The work function and density of states near the Fermi level of films with (100) faces

We look at 15 films with (100) faces in this table. The columns hold the work function and density of states near the Fermi level. Every value was calculated with CP2K using PBE. The crystal structures were relaxed beforehand, with PBEsol.

| crystal | crystal structure | film | work function (eV) | DOS within 0.2 eV of the Fermi level (states/eV per atom) |
|---|---|---|---|---|
| ZrHfN(100) | Pmn2_1 | 8.1 Å | 3.21 | 0.76 |
| TiTa(100) | Cmmm | 8.1 Å | 3.54 | 1.38 |
| TiW(100) | Cmmm | 11.0 Å | 3.70 | 1.27 |
| BaIn4(100) | I4/mmm | 4.9 Å | 3.80 | 0.78 |
| TiSi(100) | Cmmm | 14.5 Å | 3.85 | 0.66 |
| Hf3Ge2(100) | P4/mbm | 14.2 Å | 3.95 | 0.74 |
| TaNb3N4(100) | Imm2 | 4.4 Å | 3.97 | 0.73 |
| NbAl3(100) | I4/mmm | 5.8 Å | 4.62 | 0.67 |
| NbPSe(100) | Immm | 5.1 Å | 4.64 | 0.68 |
| Al3Cu2Ir(100) | Cmmm | 6.3 Å | 4.78 | 0.32 |
| Ni2SiGe(100) | Pmn2_1 | 10.1 Å | 4.79 | 0.38 |
| NiSi(100) | – | 8 Å, Si at the surface | 4.89 | 0.57 |
| RuB2(100) | Pmmn | 14.2 Å | 5.08 | 0.26 |
| Ir6Ru(100) | C2/m | 8.5 Å | 5.08 | 1.21 |
| PtSi(100) | Pnma | 5.6 Å | 5.13 | 0.55 |

- A rough rule holds in this set. A larger work function tends to come with a lower density of states near the Fermi level. Treat it as a tendency only.
- The trend does not hold for every pair. Compare Ir6Ru(100) with TiSi(100). The work function of Ir6Ru(100) is 5.08 eV, that of TiSi(100) is 3.85 eV. But the density of states near the Fermi level of Ir6Ru(100) is higher, at 1.21 states/eV per atom against 0.66 states/eV per atom.
- Which crystal has the highest density of states near the Fermi level? It is TiTa(100), at 1.38 states/eV per atom. The lowest belongs to RuB2(100), at 0.26 states/eV per atom.